**Tin vacancies: density of states near the Fermi level, defect formation energy and maximum shift of a host atom**

For 9 tin vacancies we computed the density of states near the Fermi level, defect formation energy and maximum shift of a host atom at the r2SCAN level in the unnamed plane-wave code. The results are given in the following table.

```
crystal     crystal structure                                      defect  DOS within 0.4 eV of the Fermi level (states/eV per atom)  defect formation energy (eV)  max. shift of a host atom (Å)
SnC                       R3m  Sn vacancy (site 4 of 4), cell of 31 atoms                                                      0.214                           6.0                           0.33
Zr5CuSn3             P6_3/mcm                Sn vacancy, cell of 35 atoms                                                      0.818                           4.1                           0.13
Ti3Sn              Cu3Au type                Sn vacancy, cell of 31 atoms                                                      1.296                           3.8                           0.01
Pd5GeSn                P4/mmm                Sn vacancy, cell of 27 atoms                                                      0.364                           3.3                           0.06
GeSn              zinc blende                Sn vacancy, cell of 31 atoms                                                      0.261                           3.1                           0.40
FeCu2SnSe4              I-42m                Sn vacancy, cell of 31 atoms                                                      0.443                           2.1                           0.12
Mg3Sn                P6_3/mmc                Sn vacancy, cell of 23 atoms                                                      0.391                           1.6                           0.05
La5Sn3               P6_3/mcm                Sn vacancy, cell of 31 atoms                                                      1.019                           1.1                           0.14
PtSn4                    Ccce                Sn vacancy, cell of 29 atoms                                                      0.360                           0.8                           0.24
```

The defect formation energy does not follow the density of states near the Fermi level in any obvious way here.

For the defects, we take the neutral charge state and measure energies against the pure elements as the source and sink of atoms.